## Computed band gap, electron affinity and ionisation energy for films with (010) faces

Each row of the table is one of 13 films with (010) faces, and the columns give the band gap, electron affinity and ionisation energy. These values were obtained by calculation with PW91 in VASP. The geometry of each crystal comes from an earlier relaxation with PBE, a separate method.

| crystal | crystal structure | film | band gap (eV) | electron affinity (eV) | ionisation energy (eV) |
|---|---|---|---|---|---|
| Mg2ZnSi3N6(010) | Cm | 9.2 Å | 1.384 | 3.445 | 4.83 |
| GeSe2(010) | Fdd2 | 16.1 Å | 1.044 | 4.739 | 5.78 |
| TaNO(010) | P2_1/c | 10.1 Å | 0.666 | 2.634 | 3.30 |
| Pb3TeSe2(010) | C2/m | 20.2 Å | 0.391 | 4.312 | 4.70 |
| Ba2LaNbO6(010) | C2/m | 12.3 Å | 2.451 | 2.555 | 5.01 |
| CsPbBr3(010) | Pnma | 9.3 Å | 3.278 | 2.771 | 6.05 |
| ZnAs(010) | Pbca | 7.3 Å | 1.061 | 3.869 | 4.93 |
| CuBiTeSe(010) | Pmc2_1 | 13.1 Å | 0.161 | 4.542 | 4.70 |
| Ta2O5(010) | Cmmm | 6.6 Å | 1.907 | 3.777 | 5.68 |
| Ag2O3(010) | Fdd2 | 13.0 Å | 0.214 | 6.495 | 6.71 |
| Ga3AlAs4(010) | Cm | 10.2 Å | 0.844 | 4.234 | 5.08 |
| MgHf2O5(010) | Cmcm | 10.3 Å | 3.546 | 3.598 | 7.14 |
| Al3SbAs2(010) | Imm2 | 12.5 Å | 0.634 | 4.270 | 4.90 |

There is a tendency here, though not a strict law. A larger electron affinity generally goes with a smaller band gap. The trend breaks for Ta2O5(010) and TaNO(010): Ta2O5(010) has a larger electron affinity (3.777 eV, against 2.634 eV for TaNO(010)), but the band gap of Ta2O5(010) is larger, at 1.907 eV against 0.666 eV. GeSe2(010) and Al3SbAs2(010) break the trend as well: GeSe2(010) has the larger electron affinity (4.739 eV against 4.270 eV), yet its band gap of 1.044 eV is larger than the 0.634 eV of Al3SbAs2(010). If we take only the crystals that contain selenium, there are 3 of them, and their mean band gap is 0.532 eV. The remaining ones come to 1.599 eV.